## Computed band gap and effective electron mass of crystals that contain selenium

The values in the table were obtained from r2SCAN calculations in VASP 6.6.1 and cover the band gap and effective electron mass of 6 crystals that contain selenium. The calculations started from crystal structures that had been relaxed with PBE.

```
crystal            band gap (eV)  electron mass (mₑ)
Cd7Se2S5 (R3m)             0.999               0.128
Sc3BiSe2O4 (Amm2)          1.272               0.777
InTlSe2 (I4/mcm)           1.109               0.425
Ca4SeCI2 (C2/m)            1.137               0.524
Ge2Se3S (C2)               2.041               1.002
Zn4TeSeS2 (P1)             1.280               0.155
```

Of the crystals in the table, Ge2Se3S had the largest band gap, at 2.041 eV, and Cd7Se2S5 the smallest band gap, at 0.999 eV. The band gap and the effective electron mass mostly rose together: crystals with a larger band gap generally showed a larger effective electron mass. The tendency did not hold for Zn4TeSeS2 and Ca4SeCI2. Although the band gap of Zn4TeSeS2 was larger (1.280 eV, compared with 1.137 eV), its effective electron mass came out smaller (0.155 mₑ, compared with 0.524 mₑ). For Sc3BiSe2O4 and Zn4TeSeS2, the band gap was almost the same (1.272 eV and 1.280 eV), while the effective electron mass was clearly different (0.777 mₑ and 0.155 mₑ).